Calculated electron affinity, ionisation energy and band gap for films with (100) faces

For 9 films with (100) faces, electron affinity, ionisation energy and band gap were calculated with PW91 using Quantum ESPRESSO and are tabulated below. Geometries come from a prior relaxation with PBEsol.

```
crystal            crystal structure                     film  electron affinity (eV)  ionisation energy (eV)  band gap (eV)
GeO2(100)                   P4_32_12                   10.0 Å                    5.24                   8.359           3.12
Zr5Ti5Se2O18(100)                  –  10 Å, Se at the surface                    4.80                   6.933           2.13
ZrTiO4(100)                        –   10 Å, O at the surface                    4.01                   6.425           2.41
RbC2N3(100)                     Pbcm                    8.6 Å                    1.75                   6.288           4.54
Al5As3P2(100)                   Imm2                    7.9 Å                    4.29                   5.557           1.27
Bi2SeO2(100)                  I4/mmm                    7.7 Å                    3.41                   4.886           1.47
Pb2SeS(100)                   P4/nmm                    8.6 Å                    3.50                   4.534           1.03
RbAuS(100)                      Cmcm                   13.2 Å                    2.39                   4.299           1.91
Cs2NF(100)                         –   7 Å, Cs at the surface                    3.42                   4.121           0.70
```

Ionisation energy and band gap tend to rise together. The trend does not hold for Zr5Ti5Se2O18(100) and RbC2N3(100). Zr5Ti5Se2O18(100) has the higher ionisation energy, 6.933 eV against 6.288 eV, but its band gap is smaller, 2.13 eV against 4.54 eV. Of all entries, GeO2(100) has the highest ionisation energy and Cs2NF(100) the lowest ionisation energy, at 8.359 eV and 4.121 eV.